### Electron affinity, minimum direct gap and ionisation energy for a set of sheets that contain tellurium

The table below gives the calculated electron affinity, minimum direct gap and ionisation energy of 12 sheets that contain tellurium, obtained with HSE06 in VASP 6.6.1. Relaxation of the structures had been done with r2SCAN+D3(BJ) ahead of these runs.

```
crystal,form,electron affinity (eV),minimum direct gap (eV),ionisation energy (eV)
ThTe2I2,single layer,3.740,2.267,5.986
MoTeSe,single layer,3.660,1.715,5.375
WMoTeSe3,2 layers,3.520,1.690,4.963
InTe,"parallel, Te over a hollow",3.778,1.657,5.408
ThTe3,2 layers,4.659,1.359,5.923
Sb2Te3,single layer,4.184,1.214,5.251
Sb6Te7Se2,single layer,4.311,1.165,5.358
Sb2TeSe2,"turned 180°, Se over Se",4.587,1.130,5.652
Bi2Te2S,2 layers,4.489,1.116,5.573
Bi2Te3,3 layers,4.430,0.932,5.362
Bi4Sb2Te9,2 layers,4.351,0.892,5.228
BiSbTe2Se,2 layers,4.441,0.861,5.268
```

On the whole, the electron affinity is smaller where the minimum direct gap is larger. Not every pair fits. ThTe3 has a minimum direct gap of 1.359 eV and Bi4Sb2Te9 one of 0.892 eV, yet the electron affinity of ThTe3 (4.659 eV) is larger than that of Bi4Sb2Te9 (4.351 eV).